### Calculated band gaps of crystals that contain cadmium

For 8 crystals that contain cadmium we calculated the band gaps with PBEsol in GPAW, and the results are in the table below. The crystal structures had been relaxed with LDA before these calculations. The mean atomic mass in the table comes straight from the formula, not from the calculations.

| crystal | structure | band gap (eV) | mean atomic mass (u) |
|---|---|---|---|
| HgCdTe2 | P4/mmm | 0.000 | 142.05 |
| MgCd2O3 | Cm | 0.406 | 49.52 |
| Cd2TeSe | P3m1 | 0.190 | 107.85 |
| CdTe | rock salt | 0.000 | 120.00 |
| Ca2MgCdSi4O12 | C2 | 4.269 | 26.06 |
| ZnCdF4 | Cmmm | 2.844 | 42.30 |
| CdCoSb2S2 | Pm | 0.000 | 79.83 |
| ZnCd5O6 | P-3m1 | 0.000 | 60.29 |

If we split the table, the 3 crystals that contain tellurium average 0.063 eV in band gap, and the remaining ones 1.504 eV. There is a rough trend that the band gap is smaller where the mean atomic mass is higher. Cd2TeSe and ZnCd5O6 go the other way. Although the mean atomic mass of Cd2TeSe (107.85 u) is higher than that of ZnCd5O6 (60.29 u), the band gap of Cd2TeSe (0.190 eV) is larger than that of ZnCd5O6 (0.000 eV).